# Formation energy and volume per atom of crystals that contain phosphorus, calculated values

The table below gives the formation energy and volume per atom of 7 crystals that contain phosphorus, as calculated with PBEsol in GPAW. The values of mean atomic mass are taken from the formula of each crystal and were not calculated.

| crystal | formation energy (eV/atom) | volume per atom (Å³) | mean atomic mass (u) |
|---|---|---|---|
| Al5SbP4 (I-4) | -0.4629 | 21.97 | 38.06 |
| Al2SbP (R3m) | -0.2717 | 24.55 | 51.67 |
| Ca2Y2P2C (P-6m2) | -0.6396 | 24.03 | 47.42 |
| Li4Zn4AsP3 (P-43m) | -0.5289 | 15.72 | 38.09 |
| PSe2F (Amm2) | -0.4238 | 27.45 | 51.98 |
| TaNb2P3 (Amm2) | -1.0772 | 15.56 | 76.61 |
| NbPF (Cmmm) | -1.1690 | 15.81 | 47.63 |

At the upper end of the range in volume per atom stands PSe2F, with 27.45 Å³. At the lower end stands TaNb2P3, with 15.56 Å³. As a rule, the volume per atom and the formation energy rise together in this table, although individual crystals may depart from this. An exception is found in Ca2Y2P2C and Al5SbP4. The volume per atom of Ca2Y2P2C is larger (24.03 Å³ against 21.97 Å³), but its formation energy, at -0.6396 eV/atom, is lower than that of Al5SbP4, at -0.4629 eV/atom. Although the volume per atom of Li4Zn4AsP3 (15.72 Å³) is close to that of NbPF (15.81 Å³), their formation energies differ markedly: -0.5289 eV/atom against -1.1690 eV/atom.